## Notes on minimum direct gaps in crystals that contain nitrogen

Table of minimum direct gaps, calculated with PBEsol+D3(BJ) in SIESTA 5.4.2, covering 6 crystals that contain nitrogen. The crystal structures used here come from relaxations done with HSE06. Mean atomic mass comes straight from the formula, not from the calculations.

| crystal | structure | mean atomic mass (u) | minimum direct gap (eV) |
|---|---|---|---|
| Ge3N4 | P6_3/m | 39.1 | 2.33 |
| Si3Sn3N8 | Pm | 39.5 | 1.78 |
| Mg2SbN3 | Cmc2_1 | 35.4 | 1.65 |
| AlB2N3 | P-4m2 | 15.1 | 3.25 |
| CuCSN | P6_3mc | 30.4 | 2.52 |
| Ba2ZnAsN | P2_1/m | 85.8 | 0.78 |

Where the minimum direct gap is larger, the mean atomic mass tends to be lower. Ge3N4 goes against this: its minimum direct gap is larger than that of Mg2SbN3 (2.33 eV against 1.65 eV), yet its mean atomic mass of 39.1 u is higher than the 35.4 u of Mg2SbN3.